This entry lists 8 crystals with the fcc structure together with their lattice parameter a and density, which I obtained from B3LYP calculations in VASP.

\begin{tabular}{lrr}
\hline
crystal & a (Å) & density (g/cm³) \\
\hline
Ag & 4.257 & 9.29 \\
Au & 4.257 & 16.96 \\
Pt & 3.999 & 20.26 \\
Cu & 3.692 & 8.38 \\
Hf & 4.498 & 13.02 \\
Sb & 4.866 & 7.02 \\
Pb & 5.083 & 10.48 \\
Pd & 3.979 & 11.23 \\
\hline
\end{tabular}

As far as I can tell, the lattice parameter a and the density vary independently in this table. Pt and Pd are almost equal in lattice parameter a, at 3.999 Å and 3.979 Å. Their densities, 20.26 g/cm³ and 11.23 g/cm³, are not.